Given: the volume per atom and density of 19 crystals that contain tellurium, as calculated with PBE in VASP 6.6.1.

| crystal | structure | volume per atom (Å³) | density (g/cm³) |
|---|---|---|---|
| Be7Te | P6/mmm | 21.6 | 1.833 |
| P2Te | P4/mmm | 22.9 | 4.586 |
| Cd3Te2 | P-4m2 | 41.3 | 4.766 |
| MgZn2TeSe2 | P3m1 | 24.3 | 5.020 |
| Si2Te4S | P6/mmm | 27.2 | 5.228 |
| Mg2ZnTe3 | I4/mmm | 25.9 | 5.307 |
| Zn2BeTe3 | P2_1 | 27.1 | 5.345 |
| SrTiTe3 | cubic perovskite | 32.1 | 5.364 |
| BeTe | P4mm | 21.0 | 5.404 |
| Zn5CdTe6 | P1 | 30.7 | 5.436 |
| GeSnTe3 | R-3m | 33.5 | 5.695 |
| BeTe | rock salt | 19.4 | 5.847 |
| Sc2TiTe3 | P-3m1 | 24.6 | 5.852 |
| BTe | NiAs type | 16.9 | 6.798 |
| Hf2SnTe6 | P-31m | 33.3 | 6.869 |
| Sn2TeO2 | I4/mmm | 18.6 | 7.077 |
| Tl4Te | P-43m | 41.9 | 7.497 |
| Pb2Te | antifluorite | 37.8 | 7.947 |
| Au2TeS3 | P-3m1 | 19.9 | 8.612 |

- The volume per atom ranges from 16.9 Å³ for BTe to 41.9 Å³ for Tl4Te.
- In this table, density and volume per atom show no clear relation.
- Density in g/cm³ = 1.6605 × (mean atomic mass in u) / (volume per atom in Å³).
- A near-equal density (6.798 g/cm³ against 6.869 g/cm³) does not give BTe and Hf2SnTe6 a similar volume per atom. It is 16.9 Å³ for BTe and 33.3 Å³ for Hf2SnTe6.